Crystals that contain lanthanum: net spin moment per atom, density and formation energy

Below are 8 crystals that contain lanthanum. For each one the table gives the net spin moment per atom, density and formation energy, as calculated with PBEsol in GPAW.

\begin{tabular}{lrrrr}
\hline
crystal & structure & net moment per atom (μB) & density (g/cm³) & formation energy (eV/atom) \\
\hline
LaCeCo2Si2 & P4mm & 0.234 & 6.8 & -0.68 \\
LaNi5 & P6/mmm & 0.224 & 8.7 & -0.26 \\
LaMn4Zn8 & I4/mmm & 0.769 & 7.5 & 0.02 \\
LaTi2RuO6 & Cm & 0.300 & 6.1 & -2.46 \\
LaMnZn2 & P4/mmm & 0.798 & 7.4 & 0.01 \\
La2VCuS6 & Fm-3m & 0.072 & 5.0 & -1.20 \\
La3Al2FeO9 & P4/mmm & 0.155 & 6.8 & -3.05 \\
LaMnSi & P4/nmm & 0.601 & 6.2 & -0.51 \\
\hline
\end{tabular}

Crystals with a larger net spin moment per atom tend to have a higher formation energy as well, though there are exceptions. Counterexample: LaTi2RuO6, net spin moment per atom 0.300 μB, formation energy −2.46 eV/atom, against LaNi5, net spin moment per atom 0.224 μB, formation energy −0.26 eV/atom. The net spin moment per atom is larger for LaTi2RuO6, the formation energy lower. The highest formation energy in the table belongs to LaMn4Zn8 (0.02 eV/atom). The lowest formation energy belongs to La3Al2FeO9 (−3.05 eV/atom).